Listed here are 13 crystals of space group P2_1/c with their band gaps, calculated at the PBE level using VASP. The crystal structures were relaxed beforehand with a different method, PBEsol. Unlike the other columns, the mean atomic mass was not calculated but derived from the formula of each crystal.

| crystal | mean atomic mass (u) | band gap (eV) |
|---|---|---|
| ZrSe2 | 83 | 0.2 |
| SrSiN2 | 36 | 3.1 |
| MgAlPO5 | 20 | 5.2 |
| SrMgO4 | 29 | 2.8 |
| TiSnPb2O6 | 68 | 1.5 |
| CaMgO4 | 21 | 3.6 |
| ZrHfSi2 | 81 | 0.0 |
| CdP4 | 47 | 0.2 |
| ZrS2 | 52 | 0.6 |
| ZrO2 | 41 | 3.7 |
| HfSiO4 | 45 | 3.1 |
| Pd2SiGe | 78 | 0.0 |
| TaMoO4 | 57 | 0.0 |

Each step down the group in ZrO2 3.7 eV, ZrS2 0.6 eV, ZrSe2 0.2 eV brings a decrease in band gap. The table shows a general trend of lower mean atomic masses in crystals with larger band gaps. ZrSe2 does not fit this tendency: its band gap is larger than that of TaMoO4 (0.2 eV against 0.0 eV), yet its mean atomic mass is higher (83 u against 57 u).